Films with (010) faces compared by ionisation energy and minimum direct gap

Here are 9 films with (010) faces, each with its ionisation energy and minimum direct gap as calculated by LDA. The calculations were run in CP2K 2026.2. The atomic positions and cell shapes come from an earlier relaxation with r2SCAN, a different method from the one used for the values themselves.

```
crystal,crystal structure,film,ionisation energy (eV),minimum direct gap (eV)
KCSN(010),Pbcm,9.9 Å,6.0,4.05
AlB2N3(010),Cc,12.1 Å,5.6,2.50
Al2GaInN4(010),Cm,8.1 Å,5.8,1.49
AlGa3PN3(010),Cm,5.0 Å,5.6,1.30
ZnCdHgTe3(010),Imm2,9.0 Å,5.2,1.16
Sc4InN5(010),Immm,4.5 Å,4.3,0.97
CdBiS2Br(010),C2/m,6.0 Å,5.8,0.84
In3SbAsP(010),Cm,6.5 Å,5.1,0.83
AlInBSb3(010),Cm,8.3 Å,4.9,0.39
```

The minimum direct gap ranges from 0.39 eV for AlInBSb3(010) up to 4.05 eV for KCSN(010). There is a general tendency in the table for a higher ionisation energy to go along with a larger minimum direct gap. The tendency does not hold everywhere. Compared with AlB2N3(010), CdBiS2Br(010) has a higher ionisation energy (5.8 eV against 5.6 eV) but a smaller minimum direct gap (0.84 eV against 2.50 eV). On average, the minimum direct gap is 2.06 eV for the 5 crystals that contain nitrogen and 0.80 eV for the remaining ones.